With PET-MAD-S 1.6 in UPET, the elastic constant C12, elastic constant C11 and lattice parameter c were calculated for 16 crystals with the hcp structure. The results are listed in the table.

```
crystal  C12 (GPa)  C11 (GPa)   c (Å)
Fe          154.37        491  3.8513
Cu          117.67        211  4.1420
Ru          158.65        471  4.2703
Ir          145.99        514  4.4456
Pd          162.94        226  4.5759
Al           75.09        148  4.6614
Ti           97.53        142  4.6813
Ag           67.29        132  4.7889
Hf           59.00        146  5.0796
Li           14.07         23  5.1089
Mg           30.69         66  5.1741
Zr           67.31        134  5.1871
Lu           35.04         70  5.5333
Tl           46.19         13  5.6977
Pb           40.09         54  5.8824
Na           10.05          8  6.1609
```

- The lattice parameter c ranges from 3.8513 Å for Fe to 6.1609 Å for Na.
- The elastic constant C11 and the lattice parameter c tend to move in opposite directions. A higher elastic constant C11 is mostly found with a smaller lattice parameter c.
- One exception is Lu compared with Li: Lu has the higher elastic constant C11 of the two (70 GPa against 23 GPa), yet its lattice parameter c is larger (5.5333 Å against 5.1089 Å).
- Ir and Cu form a further exception. Elastic constant C11: 514 GPa for Ir, 211 GPa for Cu. So the higher elastic constant C11 belongs to Ir. Lattice parameter c: 4.4456 Å for Ir, 4.1420 Å for Cu. Against the tendency, the lattice parameter c of Ir is larger.